For this exercise we calculated the electron affinity, minimum direct gap and ionisation energy of 6 films with (11-20) faces with LDA, using GPAW, and collected the results in the table. Keep in mind that the geometries come from a PBEsol relaxation carried out beforehand.

| crystal | crystal structure | film | electron affinity (eV) | minimum direct gap (eV) | ionisation energy (eV) |
|---|---|---|---|---|---|
| Zn3SeS2(11-20) | P3m1 | 7.7 Å | 4.0 | 2.144 | 6.120 |
| CdGeP2(11-20) | R3m | 4.0 Å | 4.5 | 1.272 | 5.704 |
| AlGaPN(11-20) | P3m1 | 7.0 Å | 4.5 | 1.036 | 5.526 |
| GaInP2(11-20) | R3m | 4.0 Å | 4.5 | 0.754 | 5.089 |
| AlBN2(11-20) | – | 7 Å, Al at the surface | 3.2 | 2.208 | 5.087 |
| ScInTeS(11-20) | – | 7 Å, Te at the surface | 4.2 | 0.776 | 4.924 |

The minimum direct gap ranges from 0.754 eV for GaInP2(11-20) to 2.208 eV for AlBN2(11-20). In most cases, the crystal with the larger minimum direct gap has the smaller electron affinity.

A counterexample is found in CdGeP2(11-20) and ScInTeS(11-20): 1.272 eV against 0.776 eV in minimum direct gap, so CdGeP2(11-20) has the larger minimum direct gap, but 4.5 eV against 4.2 eV in electron affinity, so its electron affinity is larger. Averaged over the 3 crystals that contain phosphorus, the minimum direct gap is 1.021 eV. For the remaining crystals the average is 1.709 eV.